For 9 crystals of space group Fm-3m, the density and mean nearest-neighbour distance shown below come from calculations with r2SCAN, run in VASP 6.6.1. The mean atomic mass is not a result of the calculations. It follows directly from the chemical formula. Whether all of these crystals can be made is a question such calculations do not answer, and a few exist only on paper.

```
crystal    density (g/cm³)  mean atomic mass (u)  mean nearest-neighbour distance (Å)
Ba2TiNbO6            6.282                    51                                2.196
AgPb3               10.882                   182                                3.307
Ba2TaGaO6            7.850                    62                                2.176
K2WCl6               3.379                    53                                2.610
ZrGe2SnO6            5.593                    45                                2.188
Ba2InBiO6            7.575                    69                                2.280
K3BiCl6              2.528                    54                                2.970
Ba2MgSO6             5.952                    43                                1.976
Mg2ZrSnO6            4.488                    35                                2.173
```

Looking at mean nearest-neighbour distance alone, AgPb3 leads with 3.307 Å, and Ba2MgSO6 trails with 1.976 Å. Where the mean nearest-neighbour distance is larger, the mean atomic mass is mostly higher too. The tendency has exceptions, among them Ba2TiNbO6 and Ba2TaGaO6. Although the mean nearest-neighbour distance of Ba2TiNbO6 is larger, at 2.196 Å against 2.176 Å, its mean atomic mass is lower: 51 u against 62 u. A further case is K3BiCl6 set beside Ba2InBiO6. Here the larger mean nearest-neighbour distance belongs to K3BiCl6, 2.970 Å against 2.280 Å, yet K3BiCl6 comes out with a mean atomic mass of 54 u, which is lower than the 69 u of Ba2InBiO6.